## Crystals that contain platinum: mean nearest-neighbour distance and formation energy

For 10 crystals that contain platinum we calculated mean nearest-neighbour distance and formation energy with RPBE, using VASP 6.6.1, and collected the results in the table. Mean atomic masses are listed for reference. They follow from the formula alone.

| crystal | structure | mean nearest-neighbour distance (Å) | formation energy (eV/atom) | mean atomic mass (u) |
|---|---|---|---|---|
| PtIrSi2 | P4/mmm | 2.6368 | -0.22 | 110.9 |
| Ni3Pt3SiGe2 | Pm | 2.4068 | -0.41 | 103.9 |
| FeNi2Pt | P3m1 | 2.5569 | -0.02 | 92.1 |
| Ni2Pt2IrSi4 | P3m1 | 2.3794 | -0.32 | 90.2 |
| Ni2Pt2RuSi4 | P3m1 | 2.3760 | -0.25 | 80.1 |
| Ni2Pt2MoSi4 | P3m1 | 2.3955 | -0.14 | 79.5 |
| NiCu6Pt | Fm-3m | 2.6244 | -0.05 | 79.4 |
| CoNi2Pt2Si4 | P3m1 | 2.3180 | -0.30 | 75.4 |
| Ni2PdPtSi4 | Pm | 2.3762 | -0.50 | 66.4 |
| Ni4PtSi3 | R3 | 2.3256 | -0.42 | 64.3 |

Of all entries, PtIrSi2 has the largest mean nearest-neighbour distance (2.6368 Å) and CoNi2Pt2Si4 the smallest mean nearest-neighbour distance (2.3180 Å). Crystals with a higher mean atomic mass mostly have a larger mean nearest-neighbour distance as well. Ni2Pt2IrSi4 and NiCu6Pt go against this. The mean atomic mass is 90.2 u for Ni2Pt2IrSi4 and 79.4 u for NiCu6Pt, while the mean nearest-neighbour distance is 2.3794 Å for Ni2Pt2IrSi4 and 2.6244 Å for NiCu6Pt, so Ni2Pt2IrSi4 has the smaller mean nearest-neighbour distance despite its higher mean atomic mass.